## Elastic constant C11, mean nearest-neighbour distance and elastic constant C13 calculated for crystals of space group P-3m1

This table records the calculated elastic constant C11, mean nearest-neighbour distance and elastic constant C13 for 11 crystals of space group P-3m1. All calculations were done with PBEsol in VASP 6.6.1.

```
crystal    C11 (GPa)  mean nearest-neighbour distance (Å)  C13 (GPa)
Rb2PtGe2          14                                 2.75          2
CaPb2Bi2          40                                 3.25         29
Sr2CaBi2          48                                 3.33         20
SrCa2Se3          90                                 2.98         33
Pb6SeS5          100                                 2.96         46
SrCd2As2         106                                 2.80         29
CaZn2As2         133                                 2.60         31
NiPdBi2          142                                 2.71         89
ScGaCu2O4        216                                 1.88        109
Nb4Si2CN         306                                 2.30        191
Ru3Si2           349                                 2.42        167
```

On the whole, the mean nearest-neighbour distance was smaller where the elastic constant C11 was higher, although the tendency was not strict. Against this tendency, SrCa2Se3 had a higher elastic constant C11 than Rb2PtGe2 (90 GPa against 14 GPa) but a mean nearest-neighbour distance that was larger (2.98 Å against 2.75 Å). Sr2CaBi2 gave the largest mean nearest-neighbour distance of all the crystals listed (3.33 Å), and ScGaCu2O4 gave the smallest mean nearest-neighbour distance (1.88 Å).